Crystals that contain lead: calculated linear thermal expansion coefficient at 300 K, shear modulus and heat capacity at 300 K

The table lists the linear thermal expansion coefficient at 300 K, shear modulus and heat capacity at 300 K of 16 crystals that contain lead, calculated with PET-OMAD-S in UPET 0.3.1.

```json
[
  {"crystal": "YPb3 (Cu3Au type)", "linear thermal expansion at 300 K (×10⁻⁶/K)": 20.99, "shear modulus (GPa)": 9, "isobaric heat capacity at 300 K (J/(K·mol of atoms))": 25.75},
  {"crystal": "SnPb3 (Cu3Au type)", "linear thermal expansion at 300 K (×10⁻⁶/K)": 30.94, "shear modulus (GPa)": 9, "isobaric heat capacity at 300 K (J/(K·mol of atoms))": 26.76},
  {"crystal": "CaPb3 (Cu3Au type)", "linear thermal expansion at 300 K (×10⁻⁶/K)": 23.92, "shear modulus (GPa)": 15, "isobaric heat capacity at 300 K (J/(K·mol of atoms))": 25.70},
  {"crystal": "PbBrF (P4/nmm)", "linear thermal expansion at 300 K (×10⁻⁶/K)": 34.56, "shear modulus (GPa)": 17, "isobaric heat capacity at 300 K (J/(K·mol of atoms))": 25.81},
  {"crystal": "CdPb2Te3 (P-3m1)", "linear thermal expansion at 300 K (×10⁻⁶/K)": 19.22, "shear modulus (GPa)": 17, "isobaric heat capacity at 300 K (J/(K·mol of atoms))": 25.48},
  {"crystal": "CdPbTeSe (R3m)", "linear thermal expansion at 300 K (×10⁻⁶/K)": 32.53, "shear modulus (GPa)": 21, "isobaric heat capacity at 300 K (J/(K·mol of atoms))": 26.97},
  {"crystal": "Sn3PbTe4 (Pm-3m)", "linear thermal expansion at 300 K (×10⁻⁶/K)": 21.75, "shear modulus (GPa)": 21, "isobaric heat capacity at 300 K (J/(K·mol of atoms))": 25.66},
  {"crystal": "SnPb2Se3 (P-3m1)", "linear thermal expansion at 300 K (×10⁻⁶/K)": 22.95, "shear modulus (GPa)": 22, "isobaric heat capacity at 300 K (J/(K·mol of atoms))": 25.72},
  {"crystal": "WPbO4 (I4_1/a)", "linear thermal expansion at 300 K (×10⁻⁶/K)": 15.28, "shear modulus (GPa)": 23, "isobaric heat capacity at 300 K (J/(K·mol of atoms))": 20.18},
  {"crystal": "SiGe2Pb (P-4m2)", "linear thermal expansion at 300 K (×10⁻⁶/K)": 7.41, "shear modulus (GPa)": 24, "isobaric heat capacity at 300 K (J/(K·mol of atoms))": 23.31},
  {"crystal": "YCu2Pb (Heusler)", "linear thermal expansion at 300 K (×10⁻⁶/K)": 20.52, "shear modulus (GPa)": 27, "isobaric heat capacity at 300 K (J/(K·mol of atoms))": 25.34},
  {"crystal": "Mg4GePb (P4/mmm)", "linear thermal expansion at 300 K (×10⁻⁶/K)": 20.44, "shear modulus (GPa)": 30, "isobaric heat capacity at 300 K (J/(K·mol of atoms))": 24.21},
  {"crystal": "CaPbS2 (P4/mmm)", "linear thermal expansion at 300 K (×10⁻⁶/K)": 16.73, "shear modulus (GPa)": 31, "isobaric heat capacity at 300 K (J/(K·mol of atoms))": 24.39},
  {"crystal": "Mg3PbSe4 (Pm-3m)", "linear thermal expansion at 300 K (×10⁻⁶/K)": 23.98, "shear modulus (GPa)": 33, "isobaric heat capacity at 300 K (J/(K·mol of atoms))": 25.25},
  {"crystal": "Pd3Pb (Cu3Au type)", "linear thermal expansion at 300 K (×10⁻⁶/K)": 15.77, "shear modulus (GPa)": 51, "isobaric heat capacity at 300 K (J/(K·mol of atoms))": 25.21},
  {"crystal": "Y3PbC (Pm-3m)", "linear thermal expansion at 300 K (×10⁻⁶/K)": 11.27, "shear modulus (GPa)": 63, "isobaric heat capacity at 300 K (J/(K·mol of atoms))": 23.21}
]
```

Crystals with a higher shear modulus tend to have a lower heat capacity at 300 K. Mg3PbSe4 and WPbO4 are one exception to this tendency: Mg3PbSe4 has the higher shear modulus (33 GPa against 23 GPa), yet its heat capacity at 300 K is higher (25.25 J/(K·mol of atoms) against 20.18 J/(K·mol of atoms)). Another exception concerns CdPbTeSe and CaPb3. The shear modulus of CdPbTeSe is higher (21 GPa against 15 GPa), but its heat capacity at 300 K is higher (26.97 J/(K·mol of atoms) against 25.70 J/(K·mol of atoms) for CaPb3).